Minimum optical phonon frequency, maximum zone-centre phonon frequency without LO shift and longitudinal speed of sound of 12 crystals of space group Cm, from SevenNet-l3i5 calculations in SevenNet 0.13.0.

| crystal | min. optical phonon at Γ (cm⁻¹) | max. phonon at Γ, no LO shift (cm⁻¹) | longitudinal speed of sound (km/s) |
|---|---|---|---|
| ScAlGa2O6 | 105.3 | 745.6 | 7.326 |
| TaNbAl2O8 | 99.7 | 918.4 | 7.244 |
| Si3GeC2 | 70.6 | 701.5 | 7.088 |
| LuAlGa2O6 | 76.3 | 768.1 | 6.053 |
| ScInO3 | 60.4 | 629.0 | 5.911 |
| GdGa2InO6 | 62.8 | 642.1 | 5.125 |
| Al2GaBAs4 | 71.8 | 535.7 | 4.967 |
| HfZnO3 | 59.1 | 739.3 | 4.329 |
| ZnNiAgPd | 85.4 | 222.2 | 4.309 |
| NaLiY2Se4 | 63.9 | 241.8 | 3.966 |
| Cu2HgSiTeSeS2 | 24.9 | 450.3 | 3.736 |
| Cd3TeSeS | 37.6 | 243.7 | 3.398 |

The highest longitudinal speed of sound belongs to ScAlGa2O6 at 7.326 km/s, the lowest longitudinal speed of sound to Cd3TeSeS at 3.398 km/s. Mostly, a crystal with a higher longitudinal speed of sound also has a higher maximum zone-centre phonon frequency without LO shift. An exception is ScInO3: its longitudinal speed of sound is higher than that of HfZnO3 (5.911 km/s against 4.329 km/s), yet its maximum zone-centre phonon frequency without LO shift is lower (629.0 cm⁻¹ against 739.3 cm⁻¹). HfZnO3 and ZnNiAgPd have nearly the same longitudinal speed of sound (4.329 km/s, 4.309 km/s) but clearly different maximum zone-centre phonon frequency without LO shift (739.3 cm⁻¹, 222.2 cm⁻¹). For the 3 crystals that contain selenium, the mean longitudinal speed of sound is 3.700 km/s, compared with 5.817 km/s for the rest.